### Computed values for point defects in crystals that contain arsenic: maximum gap near the Fermi level and distance to the site's neighbours

Each row of the table is one of 9 point defects in crystals that contain arsenic. The maximum gap near the Fermi level and distance to the site's neighbours are given for each. The calculations used PBEsol and were run in VASP.

```
crystal	crystal structure	defect	max. gap near the Fermi level (eV)	mean distance to neighbours (Å)
Al5Ga2As7	C2	Mg-doped, cell of 28 atoms	1.34	2.5661
Al2AsP	R3m	S-doped, +1.2% biaxial strain in the (0001) plane, cell of 28 atoms	1.32	2.4437
Al2Ga2As3P	Pm	8.33% Si	0.67	2.3998
AlGaInAs3	Pmm2	12.5% Zn	0.43	2.4402
AlIn3Sb2As2	C2	25% Si	0.21	2.5535
Al4SbAs2P	Pmm2	Se-doped, cell of 32 atoms	0.51	2.5561
Mg2AsCl	P3m1	Te-doped, −1.2% biaxial strain in the (0001) plane, cell of 36 atoms	1.13	2.6717
Ga2AsP	P-4m2	25% Se	0.52	2.5407
AlGaAsP	Pmm2	25% Se	0.72	2.5376
```

In this table, knowing the maximum gap near the Fermi level of a crystal tells you little about its distance to the site's neighbours. The two are not clearly linked. Which crystal has the largest distance to the site's neighbours? It is Te-doped Mg2AsCl, at 2.6717 Å. The smallest belongs to Al2Ga2As3P with 8.33% Si, at 2.3998 Å.